Calculated lattice parameter a, bulk modulus and density across crystals of the WC type

The table below lists the lattice parameter a, bulk modulus and density of 7 crystals of the WC type, all calculated with EAM in LAMMPS 22 Jul 2025.

| crystal | a (Å) | bulk modulus (GPa) | density (g/cm³) |
|---|---|---|---|
| CoCu | 2.52 | 141 | 8.9 |
| NiPd | 2.66 | 152 | 10.3 |
| FePd | 2.66 | 160 | 10.1 |
| CoPt | 2.66 | 242 | 16.6 |
| CoAg | 2.73 | 143 | 9.7 |
| NiAg | 2.75 | 126 | 9.5 |
| CuAg | 2.79 | 113 | 9.5 |

- The highest bulk modulus in the table belongs to CoPt (242 GPa). The lowest bulk modulus belongs to CuAg (113 GPa).
- Crystals with a higher density tend to have a higher bulk modulus as well, though there are exceptions.
- Exceptions exist. For CuAg, the density is 9.5 g/cm³ and the bulk modulus 113 GPa, for CoCu they are 8.9 g/cm³ and 141 GPa, so the density of CuAg is higher while its bulk modulus is lower.
- Splitting the table, the 3 entries that contain silver come out at a mean bulk modulus of 127 GPa, compared with 174 GPa for the remainder.